Calculated outward shift of the neighbours, maximum shift of a host atom, maximum atomic spin moment and gap between filled and empty levels of point defects in crystals that contain chlorine

For each of 12 point defects in crystals that contain chlorine, we calculated the outward shift of the neighbours, maximum shift of a host atom, maximum atomic spin moment and gap between filled and empty levels with r2SCAN, using the unnamed code, and the results are collected in the table below.

| crystal | crystal structure | defect | mean outward shift of neighbours (Å) | max. shift of a host atom (Å) | max. spin moment of an atom (μB) | gap between filled and empty levels (eV) |
|---|---|---|---|---|---|---|
| K2PtCl4 | P4/mmm | Pt vacancy, cell of 27 atoms | 0.308 | 0.308 | 0.323 | 0.00 |
| Na3Ag2Cl5 | Immm | Ag vacancy, cell of 29 atoms | 0.154 | 0.254 | 0.133 | 0.00 |
| KCl | Immm | K vacancy, −1% biaxial strain in the (110) plane, cell of 31 atoms | 0.100 | 0.119 | 0.117 | 0.00 |
| SrCl2 | fluorite | Sr vacancy, cell of 23 atoms | 0.085 | 0.085 | 0.176 | 0.00 |
| LaCl3 | P6_3/m | La vacancy, cell of 23 atoms | 0.079 | 0.210 | 0.356 | 0.00 |
| ThCl4 | I4_1/amd | Cl vacancy, cell of 29 atoms | -0.291 | 1.554 | 0.249 | 0.31 |
| NaScNCl | R3m | Sc-on-Na antisite, cell of 52 atoms | -0.131 | 0.155 | 0.365 | 0.47 |
| K2BrCl | P4/mmm | Cl vacancy, cell of 31 atoms | 0.064 | 0.070 | 0.014 | 0.52 |
| CsRbNi2Cl6 | P-6m2 | Cl vacancy (site 2 of 2), cell of 29 atoms | 0.069 | 0.186 | 1.602 | 0.57 |
| Cs2LiYCl6 | Fm-3m | Cl vacancy, cell of 29 atoms | 0.062 | 0.188 | 0.145 | 1.01 |
| K2BrClO6 | R3m | Cl vacancy, cell of 69 atoms | -0.412 | 1.236 | 0.298 | 1.79 |
| KClO3 | R3m | Cl vacancy, cell of 44 atoms | -0.447 | 1.244 | 0.299 | 1.82 |

The outward shift of the neighbours runs against the gap between filled and empty levels here. In most pairs of crystals, the one with the larger gap between filled and empty levels has the smaller outward shift of the neighbours. Not every pair follows this pattern. Compare the Cl vacancy in CsRbNi2Cl6 and the Cl vacancy in ThCl4: the Cl vacancy in CsRbNi2Cl6 has the larger gap between filled and empty levels, 0.57 eV to 0.31 eV, and still its outward shift of the neighbours, 0.069 Å, is larger than the -0.291 Å of the Cl vacancy in ThCl4.